For 9 crystals that contain vanadium, we calculated the minimum direct gap and maximum zone-centre phonon frequency without LO shift with PBE, using CP2K. The results are given below. The mean atomic mass is not a calculated result but follows directly from the chemical formula.

```
crystal               mean atomic mass (u)  minimum direct gap (eV)  max. phonon at Γ, no LO shift (cm⁻¹)
Li2NbVO6 (R3)                         25.4                      2.7                                   866
VGaC2 (R3m)                           36.2                      1.4                                   785
VGaC2 (P6_3mc)                        36.2                      1.1                                   824
Sr2VGaO6 (Fm-3m)                      39.2                      1.5                                   768
YV2BiO8 (I-4)                         44.0                      2.5                                   802
VInC2 (P6_3mc)                        47.4                      0.7                                   880
VGaSb4S10 (Cm)                        58.0                      0.7                                   456
VFeSb (half-Heusler)                  76.2                      0.9                                   270
VGaSb4Se10 (Cm)                       87.3                      0.4                                   348
```

VInC2 has the highest maximum zone-centre phonon frequency without LO shift in the table, and VFeSb has the lowest maximum zone-centre phonon frequency without LO shift. The mean atomic mass mostly decreases as the maximum zone-centre phonon frequency without LO shift increases.

The trend does not hold for VInC2 and VGaC2 (R3m). Although the maximum zone-centre phonon frequency without LO shift of VInC2 is higher (880 cm⁻¹ compared with 785 cm⁻¹), its mean atomic mass is higher, at 47.4 u against 36.2 u. For the 3 crystals that contain antimony, the mean maximum zone-centre phonon frequency without LO shift is 358 cm⁻¹. The remaining crystals average 821 cm⁻¹.